### Computed mean nearest-neighbour distance and density of states near the Fermi level of selected crystals of the CsCl type

The mean nearest-neighbour distance and density of states near the Fermi level shown for the following 9 crystals of the CsCl type were obtained by calculation, with rSCAN as the method and GPAW as the code.

| crystal | mean nearest-neighbour distance (Å) | DOS within 0.2 eV of the Fermi level (states/eV per atom) |
|---|---|---|
| ZnAu | 2.731 | 0.214 |
| LiAg | 2.729 | 0.278 |
| AlPd | 2.645 | 0.299 |
| InPd | 2.830 | 0.315 |
| GaPd | 2.662 | 0.321 |
| CdPd | 2.804 | 0.382 |
| PbBi | 3.445 | 0.578 |
| ScAg | 2.958 | 0.719 |
| LaAg | 3.305 | 0.884 |

The largest mean nearest-neighbour distance in the table belongs to PbBi, at 3.445 Å, and the smallest to AlPd, at 2.645 Å. On the whole, the mean nearest-neighbour distance and the density of states near the Fermi level rise together: a larger mean nearest-neighbour distance mostly goes with a higher density of states near the Fermi level.

Compare ZnAu with AlPd: the mean nearest-neighbour distance is 2.731 Å for ZnAu and 2.645 Å for AlPd, so ZnAu has the larger mean nearest-neighbour distance. Its density of states near the Fermi level, however, is lower, 0.214 states/eV per atom against 0.299 states/eV per atom. In the series AlPd 2.645 Å, GaPd 2.662 Å, InPd 2.830 Å, only one element changes, moving down its group, and the mean nearest-neighbour distance rises at each step.